**Crystals of space group P3m1: volume per atom and static permittivity**

For 6 crystals of space group P3m1, the volume per atom and static permittivity were calculated with PBEsol, using the unnamed plane-wave code, and are collected in the table that follows.

| crystal | volume per atom (Å³) | static relative permittivity |
|---|---|---|
| LiCuIBr | 25.8 | 6.24 |
| Al2InP3 | 22.0 | 11.44 |
| GaAlP2 | 20.3 | 11.55 |
| ScAgS2 | 20.1 | 18.35 |
| GeSiC2 | 11.1 | 10.85 |
| ScAl5N6 | 11.0 | 9.81 |

The volume per atom is largest for LiCuIBr, which reaches 25.8 Å³, and smallest for ScAl5N6, which has 11.0 Å³. In this table, the static permittivity and the volume per atom show no clear relation to each other.